# Calculated band gap and volume per atom of crystals that contain oxygen

Below you will find 11 crystals that contain oxygen, together with their band gap and volume per atom. These numbers were calculated using VASP and MS2.

| crystal | band gap (eV) | volume per atom (Å³) |
|---|---|---|
| K2InBO4 (F-43m) | 2.3 | 15.97 |
| HfO2 (fluorite) | 4.0 | 10.57 |
| SrTiO3 (cubic perovskite) | 2.2 | 12.01 |
| Mg2SiO4 (spinel) | 5.6 | 9.32 |
| HfSnO4 (I4_1/a) | 3.5 | 11.14 |
| K2Y2S3O (Pm) | 2.7 | 23.95 |
| Ba2PbBiO6 (C2/m) | 0.0 | 16.24 |
| HfSnO4 (Cmmm) | 2.7 | 12.26 |
| Sr2HfPbO6 (C2/m) | 2.5 | 14.19 |
| Y3ScO (Pm-3m) | 0.0 | 22.98 |
| CaSnO3 (cubic perovskite) | 2.2 | 13.04 |

The band gap and the volume per atom tend to move in opposite directions in this table, although not without exception. Compare K2Y2S3O with SrTiO3. Although K2Y2S3O has the larger band gap of the two (2.7 eV and 2.2 eV), its volume per atom of 23.95 Å³ is larger than the 12.01 Å³ of SrTiO3.